### Calculated bulk modulus and mean nearest-neighbour distance for crystals that contain bismuth

The table below lists the bulk modulus and mean nearest-neighbour distance of 13 crystals that contain bismuth, calculated with r2SCAN+D3(BJ) in VASP.

| crystal | bulk modulus (GPa) | mean nearest-neighbour distance (Å) |
|---|---|---|
| SiGeBi2Te6 (P31m) | 22.85 | 2.6343 |
| GeBiTe3 (P-31m) | 23.02 | 2.6701 |
| Bi2Te2S (R-3m) | 30.76 | 3.0154 |
| CsBi2 (cubic Laves) | 32.60 | 3.6314 |
| RbBi2 (cubic Laves) | 33.21 | 3.5778 |
| Bi2Se2S (R-3m) | 34.03 | 2.8689 |
| Bi2Te2O (C2/m) | 34.79 | 2.8149 |
| BiSbSe3 (R3m) | 34.96 | 2.8569 |
| BiSbS3 (R3m) | 36.55 | 2.7311 |
| BiSb7 (R3m) | 38.94 | 2.9261 |
| Bi2O3 (Fd-3m) | 41.25 | 2.1167 |
| TlBi2 (P6/mmm) | 45.83 | 3.3112 |
| InBi2 (P6/mmm) | 47.91 | 3.2800 |

The mean nearest-neighbour distance does not follow the bulk modulus in any clear way here.